This table brings together the mean nearest-neighbour distance, density of states near the Fermi level and density of 11 crystals of two elements. The numbers come from calculations with PBE+rVV10L in VASP. Unlike the other columns, the mean atomic mass is taken straight from the formula.

| crystal | structure | mean nearest-neighbour distance (Å) | DOS within 0.2 eV of the Fermi level (states/eV per atom) | density (g/cm³) | mean atomic mass (u) |
|---|---|---|---|---|---|
| Ni3N | P6_322 | 1.88 | 0.59 | 8.0 | 47.5 |
| ZrW2 | cubic Laves | 2.86 | 0.47 | 13.7 | 153.0 |
| HfTe2 | CdI2 type | 2.89 | 0.28 | 8.0 | 144.6 |
| TiH | P4_2/mmc | 1.86 | 0.57 | 4.1 | 24.4 |
| FePt | P4/mmm | 2.69 | 0.66 | 15.0 | 125.5 |
| AlCu | Pmmn | 2.53 | 0.26 | 5.5 | 45.3 |
| V3Mn | Cmmm | 2.46 | 0.97 | 6.9 | 51.9 |
| AlIr | R-3m | 2.61 | 0.54 | 12.8 | 109.6 |
| AlAg | Pmmn | 2.71 | 0.24 | 6.7 | 67.4 |
| WSi2 | I4/mmm | 2.61 | 0.09 | 9.8 | 80.0 |
| AuPt | R-3m | 2.84 | 0.60 | 19.8 | 196.0 |

Sorting the table by mean atomic mass shows that the mean nearest-neighbour distance mostly increases along with it, in the sense that a higher mean atomic mass tends to go with a larger mean nearest-neighbour distance. Not every crystal fits, though. AlIr has a mean atomic mass of 109.6 u against 67.4 u for AlAg, but its mean nearest-neighbour distance, at 2.61 Å, is smaller than the 2.71 Å of AlAg.